The mean nearest-neighbour distance, band gap and effective electron mass of 7 crystals that contain sulfur are collected here. Each value is the result of a calculation with rev-vdW-DF2 in VASP.

| crystal | mean nearest-neighbour distance (Å) | band gap (eV) | electron mass (mₑ) |
|---|---|---|---|
| HfSn2SeS5 (P3m1) | 2.59 | 0.58 | 0.473 |
| Hf2PtS6 (C2/m) | 2.48 | 1.03 | 1.131 |
| W2TeSe2S (Cm) | 2.51 | 0.82 | 0.493 |
| SBr (Aea2) | 2.13 | 1.57 | 2.693 |
| Pb8Te2Se3S3 (Pm) | 2.96 | 0.37 | 0.368 |
| Zn3SnS4 (Pm) | 2.33 | 1.60 | 0.510 |
| Ge7SnSe5S3 (Pm) | 2.54 | 0.78 | 0.249 |

As a rule here, the band gap is smaller in crystals whose mean nearest-neighbour distance is larger. Not every crystal fits. Zn3SnS4 has the larger mean nearest-neighbour distance (2.33 Å, against 2.13 Å for SBr) but the larger band gap (1.60 eV, against 1.57 eV).

Among these crystals, Zn3SnS4 has the largest band gap (1.60 eV) and Pb8Te2Se3S3 the smallest band gap (0.37 eV). Crystals that contain selenium, 4 in all, average 0.64 eV in band gap, against 1.40 eV for the rest.